We report here the change in volume per atom, substitution energy and distance to the site's neighbours of 7 point defects in crystals that contain vanadium, each calculated with PBEsol in the unnamed plane-wave code.

| crystal | crystal structure | defect | change in volume (%) | substitution energy (eV) | mean distance to neighbours (Å) |
|---|---|---|---|---|---|
| BiVO4 | I4_1/amd | W-doped, cell of 36 atoms | 2.031 | 2.126 | 1.774 |
| Ba3V2O8 | R-3m | Ti-doped, cell of 26 atoms | 1.288 | 1.765 | 1.802 |
| V5S4 | I4/m | Se-doped, cell of 27 atoms | 1.022 | 0.845 | 2.476 |
| VW2Si3Ge3 | Cm | Al-doped, cell of 27 atoms | 0.674 | 0.335 | 2.657 |
| V3Sn | Pm-3n | Mo-doped, cell of 32 atoms | 0.421 | -0.089 | 2.858 |
| V3Ge | Pm-3n | Ga-doped, cell of 32 atoms | 0.172 | 0.779 | 2.645 |
| ZrV2 | cubic Laves | Mn-doped, cell of 24 atoms | -0.609 | -0.986 | 2.442 |

Of all entries, W-doped BiVO4 has the highest substitution energy (2.126 eV) and Mn-doped ZrV2 the lowest (-0.986 eV). Crystals with a larger change in volume per atom tend to have a higher substitution energy as well. Exceptions do occur. Al-doped VW2Si3Ge3 has a larger change in volume per atom than Ga-doped V3Ge (0.674 % against 0.172 %), yet its substitution energy is lower (0.335 eV against 0.779 eV).

The defects are neutral, and their energies refer to atoms exchanged with the pure elements.